# Density of states near the Fermi level and density calculated for crystals that contain sulfur

In this example, 6 crystals that contain sulfur are compared. Their density of states near the Fermi level and density were calculated with vdW-DF-cx, using VASP. Unlike the other values, the mean atomic mass is not a calculated result. It is taken from the formula.

```
crystal  structure  DOS within 0.2 eV of the Fermi level (states/eV per atom)  density (g/cm³)  mean atomic mass (u)
Zn2SeS        R-3m                                                      0.225              5.8                  60.4
CdSnS2      P4/mmm                                                      0.185              5.6                  73.8
CdPbS2      P4/mmm                                                      0.150              6.9                  95.9
NbWS4        P-6m2                                                      0.421              6.1                  67.5
TiSeS         P3m1                                                      0.246              4.5                  53.0
RhS2        rutile                                                      1.213              5.3                  55.7
```

The density of states near the Fermi level ranges from 0.150 states/eV per atom for CdPbS2 to 1.213 states/eV per atom for RhS2. It can be seen that mean atomic mass and density of states near the Fermi level mostly run in opposite directions: the crystals with a higher mean atomic mass usually have a lower density of states near the Fermi level. Not all crystals follow the trend, as NbWS4 and Zn2SeS show. The mean atomic mass is higher for NbWS4 (67.5 u versus 60.4 u), but the density of states near the Fermi level of NbWS4, 0.421 states/eV per atom, is higher than that of Zn2SeS, 0.225 states/eV per atom.